Results for crystals of space group P6_3/mmc that contain oxygen: mean nearest-neighbour distance and band gap

Listed below are the mean nearest-neighbour distance and band gap of 9 crystals of space group P6_3/mmc that contain oxygen, as calculated with r2SCAN using VASP.

| crystal | mean nearest-neighbour distance (Å) | band gap (eV) |
|---|---|---|
| KLaO2 | 2.460 | 1.61 |
| BaNbO3 | 2.204 | 0.00 |
| BaTaO3 | 2.202 | 0.00 |
| Ba3CaTa2O9 | 2.167 | 4.17 |
| LaAuO2 | 2.114 | 2.90 |
| GaInO3 | 1.992 | 2.17 |
| YGaO3 | 1.991 | 3.22 |
| Mg4ScAlO7 | 1.941 | 4.22 |
| LiAlO2 | 1.798 | 4.54 |

The mean nearest-neighbour distance ranges from 1.798 Å for LiAlO2 to 2.460 Å for KLaO2. Where the mean nearest-neighbour distance is larger, the band gap is mostly smaller. An exception to this trend is Ba3CaTa2O9: its mean nearest-neighbour distance is larger than that of GaInO3 (2.167 Å vs 1.992 Å), yet its band gap is larger (4.17 eV vs 2.17 eV).